A table of formation energy and density of states near the Fermi level for crystals that contain platinum

The formation energy and density of states near the Fermi level in this table came from r2SCAN calculations run in VASP, one for each of the 9 crystals that contain platinum.

| crystal | structure | formation energy (eV/atom) | DOS within 0.2 eV of the Fermi level (states/eV per atom) |
|---|---|---|---|
| GaPt2 | P-62m | -0.4938 | 0.45 |
| ZrNi2PtSi4 | Pm | -0.5227 | 0.37 |
| PtIrSiGe | Pm | -0.6163 | 0.14 |
| PtSb | zinc blende | -0.1777 | 0.66 |
| TiPt3 | Cu3Au type | -0.9236 | 0.35 |
| Fe2NiPt | Pmmm | -0.2184 | 0.62 |
| PaPt3 | P6_3/mmc | -1.1024 | 0.41 |
| Ti2CoPtSi4 | Pm | -0.4780 | 0.54 |
| Nb2PtW | Amm2 | -0.2090 | 0.96 |

When we lined up density of states near the Fermi level against formation energy, the crystals with a higher density of states near the Fermi level mostly had a higher formation energy too, though not in every case. PaPt3 and PtIrSiGe were among the cases that broke the trend. With 0.41 states/eV per atom, PaPt3 had a density of states near the Fermi level that was higher than the 0.14 states/eV per atom of PtIrSiGe, and still its formation energy of -1.1024 eV/atom was lower than the -0.6163 eV/atom of PtIrSiGe. Averaged over the 3 crystals that contain silicon, the density of states near the Fermi level came to 0.35 states/eV per atom, and over the rest to 0.57 states/eV per atom. The highest density of states near the Fermi level in the table belonged to Nb2PtW (0.96 states/eV per atom), and the lowest density of states near the Fermi level belonged to PtIrSiGe (0.14 states/eV per atom).